The following table summarizes calculated change in volume per atom, maximum gap near the Fermi level and distance to the site's neighbours for 13 silicon-doped crystals. The calculations employed PBE as implemented in VASP.

```
crystal     crystal structure                                                                defect  change in volume (%)  max. gap near the Fermi level (eV)  mean distance to neighbours (Å)
Al2O3                     R3m                                            Si-doped, cell of 35 atoms                   0.7                                3.73                            1.758
AlP               zinc blende                                            Si-doped, cell of 32 atoms                   0.9                                1.34                            2.431
GaAl3As4                   Pm                                            Si-doped, cell of 32 atoms                  -0.1                                0.90                            2.439
Cs2InAgCl6              Fm-3m                                            Si-doped, cell of 40 atoms                  -0.5                                0.64                            2.250
Li2Al3AgO6               C2/m                                            Si-doped, cell of 36 atoms                   7.7                                1.88                            1.831
MgZnAl4O8               F-43m                                            Si-doped, cell of 28 atoms                   1.4                                3.88                            1.844
BP                      I-4m2   Si-doped, +1.5% biaxial strain in the (001) plane, cell of 32 atoms                   1.3                                1.04                            2.195
HfO2                 P4_2/nmc     Si-doped, −3% biaxial strain in the (001) plane, cell of 24 atoms                  -1.8                                4.00                            1.699
TaNO                   P2_1/c                                            Si-doped, cell of 24 atoms                   3.0                                1.03                            1.951
Al3Ga3AsP5               Pmm2                                            Si-doped, cell of 24 atoms                   1.0                                0.89                            2.421
Hf2SN2               P6_3/mmc                                            Si-doped, cell of 30 atoms                   4.5                                0.20                            2.531
AlH3                     R-3c  Si-doped, −1.6% biaxial strain in the (0001) plane, cell of 64 atoms                   1.7                                1.76                            1.616
GaInP2                    R3m                                            Si-doped, cell of 28 atoms                   0.4                                0.68                            2.475
```

A larger distance to the site's neighbours is, for the most part, accompanied by a smaller maximum gap near the Fermi level. A counterexample is given by Si-doped GaAl3As4 and Si-doped Cs2InAgCl6. With a distance to the site's neighbours of 2.439 Å, Si-doped GaAl3As4 exceeds Si-doped Cs2InAgCl6 (2.250 Å) in this respect, but its maximum gap near the Fermi level, 0.90 eV, is larger than the 0.64 eV found for Si-doped Cs2InAgCl6. Likewise, Si-doped MgZnAl4O8 does not follow the trend when compared with Si-doped AlH3: its distance to the site's neighbours is larger (1.844 Å against 1.616 Å), whereas its maximum gap near the Fermi level, at 3.88 eV, is larger than the 1.76 eV of Si-doped AlH3. A similar distance to the site's neighbours does not imply a similar maximum gap near the Fermi level, as the case of Si-doped Li2Al3AgO6 (1.831 Å, 1.88 eV) and Si-doped MgZnAl4O8 (1.844 Å, 3.88 eV) shows.